The table below lists 15 crystals that contain tantalum with their mean nearest-neighbour distance, formation energy and density of states near the Fermi level, all calculated with r2SCAN in VASP.

```
crystal	structure	mean nearest-neighbour distance (Å)	formation energy (eV/atom)	DOS within 0.2 eV of the Fermi level (states/eV per atom)
Ta3NbN4	Imm2	2.20	-1.36	0.032
Ca2TaBiO6	P4/mmm	2.21	-2.36	0.099
Ta4GeSnC4	P3m1	2.14	0.08	0.261
Ta3NbC4	Cmmm	2.23	-0.72	0.312
TaNb2C3	Immm	2.23	-0.71	0.319
Ta3Si5	Pmmm	2.55	-0.21	0.333
TaVCN	R-3m	2.12	-0.88	0.379
TaNb2CN2	P3m1	2.23	-1.04	0.398
Ta2Mo5	I4/mmm	2.75	-0.15	0.478
Ta3As5	Pmmm	2.72	-0.05	0.510
Ta3Sb2	R-3m	2.87	-0.08	0.539
TaS	NiAs type	2.52	-0.78	0.579
Ta2SiGe	Pmc2_1	2.56	-0.21	0.594
Ta5NbPtIr	Pmm2	2.64	-0.50	0.697
Ta3AlC	Pm-3m	2.31	-0.15	1.274
```

The mean nearest-neighbour distance is largest for Ta3Sb2 (2.87 Å) and smallest for TaVCN (2.12 Å). The density of states near the Fermi level and the mean nearest-neighbour distance mostly move together here. A crystal with a higher density of states near the Fermi level usually also has a larger mean nearest-neighbour distance. One exception is Ta3AlC compared with Ta2Mo5: Ta3AlC has the higher density of states near the Fermi level of the two (1.274 states/eV per atom against 0.478 states/eV per atom), yet its mean nearest-neighbour distance is smaller (2.31 Å against 2.75 Å). TaVCN is another exception: its density of states near the Fermi level is higher than that of Ca2TaBiO6 (0.379 states/eV per atom against 0.099 states/eV per atom), yet its mean nearest-neighbour distance is smaller (2.12 Å against 2.21 Å).